For 15 crystals with the bcc structure, the elastic constant C44, lattice parameter a, elastic constant C12 and density were calculated with MACE-MPA-0 using MACE 0.3.16, and the results are collected in the following table.

```
crystal  C44 (GPa)  a (Å)  C12 (GPa)  density (g/cm³)
Mn             131   2.80         92              8.3
Co             163   2.81        209              8.8
Cr             107   2.87         72              7.3
V                7   2.98        142              6.4
Ru             151   3.07        347             11.6
W              143   3.17        259             19.1
Ti              32   3.24         95              4.7
Ag              57   3.32         81              9.8
Ta              39   3.32        184             16.4
Li              15   3.43         15              0.6
Mg              34   3.57         38              1.8
Sc              19   3.66         52              3.0
In               6   3.80         34              6.9
Na               6   4.18          7              1.0
Sr              13   4.77         12              2.7
```

Crystals with a higher elastic constant C12 tend to have a higher elastic constant C44 as well, although the relation is not strict. The comparison of V with Mg runs against this pattern. Although V has a higher elastic constant C12 (142 GPa versus 38 GPa), its elastic constant C44 of 7 GPa is lower than that of Mg (34 GPa).